# Computed electron affinity, ionisation energy and band gap across a set of films that contain sulfur

All values of electron affinity, ionisation energy and band gap in this table come from PBE0@PBE calculations performed with GPAW 26.7.0 on 12 films that contain sulfur. The geometries used here come from an earlier relaxation with LDA.

| crystal | crystal structure | film | electron affinity (eV) | ionisation energy (eV) | band gap (eV) |
|---|---|---|---|---|---|
| BaS(110) | rock salt | 4.4 Å | 1.00 | 5.024 | 4.027 |
| NaAlSeS(11-20) | R3m | 9.0 Å | 2.19 | 5.827 | 3.637 |
| MgZn2S3(010) | Cc | 17.2 Å | 2.58 | 7.232 | 4.650 |
| MgZn2SeS2(010) | – | 12 Å, Se at the surface | 2.65 | 6.710 | 4.063 |
| Si4SO7(110) | – | 12 Å, S at the surface | 3.12 | 8.325 | 5.202 |
| ZnCd2Te2S(010) | Imm2 | 8.6 Å | 3.40 | 5.932 | 2.534 |
| ZnCdHgS3(010) | Imm2 | 5.9 Å | 3.52 | 6.639 | 3.123 |
| Li2Bi2Se3S(100) | Imm2 | 11.2 Å | 3.52 | 5.474 | 1.952 |
| SiS2(110) | I-42d | 17.1 Å | 3.64 | 7.814 | 4.172 |
| Ga2S3(010) | Cc | 6.3 Å | 3.69 | 7.468 | 3.775 |
| IrSbS(100) | Pmn2_1 | 3.8 Å | 4.22 | 5.624 | 1.401 |
| Ge3S2O4(101) | – | 7 Å, S at the surface | 4.54 | 7.166 | 2.628 |

Of all entries, BaS(110) has the lowest ionisation energy at 5.024 eV, whereas Si4SO7(110) reaches 8.325 eV, the highest ionisation energy listed. There is a general tendency for the ionisation energy to be higher where the band gap is larger. Compared with ZnCd2Te2S(010), BaS(110) has a larger band gap (4.027 eV vs. 2.534 eV) and still a lower ionisation energy (5.024 eV vs. 5.932 eV), contrary to the trend. A further counterexample is given by NaAlSeS(11-20) relative to Ge3S2O4(101). Here the larger band gap belongs to NaAlSeS(11-20) (3.637 eV vs. 2.628 eV), and yet NaAlSeS(11-20) has a lower ionisation energy, 5.827 eV as opposed to 7.166 eV. The crystals BaS(110) and MgZn2SeS2(010) have almost the same band gap, 4.027 eV and 4.063 eV, but clearly different values of ionisation energy, 5.024 eV and 6.710 eV.